In this exercise we examine 8 films that contain cobalt. The table reports their density of states near the Fermi level and work function, each calculated with r2SCAN+rVV10 as implemented in VASP. Before these calculations, the structures were relaxed with a different method, PBEsol.

\begin{tabular}{lrrrr}
\hline
crystal & crystal structure & film & DOS within 0.2 eV of the Fermi level (states/eV per atom) & work function (eV) \\
\hline
Th2CoPt(001) & – & 8 Å, Pt at the surface & 0.7 & 3.58 \\
CoSn(10-10) & P6/mmm & 15.1 Å & 0.7 & 4.40 \\
CoSn2(101) & I4/mcm & 10.2 Å & 0.7 & 4.45 \\
TiAlCoCu(110) & P4mm & 9.9 Å & 0.7 & 4.42 \\
CoAg2Sn2(11-20) & P-6m2 & 8.8 Å & 0.6 & 4.53 \\
AlCo(110) & – & 10 Å, Al at the surface & 0.5 & 5.00 \\
CoPtO2(11-20) & R-3m & 5.6 Å & 0.4 & 5.02 \\
CoNiSi4(100) & C2/m & 18.5 Å & 0.2 & 5.12 \\
\hline
\end{tabular}

A general tendency may be observed here: the larger the work function, the lower, as a rule, the density of states near the Fermi level. The 3 crystals that contain tin have a mean density of states near the Fermi level of 0.7 states/eV per atom, the others one of 0.5 states/eV per atom.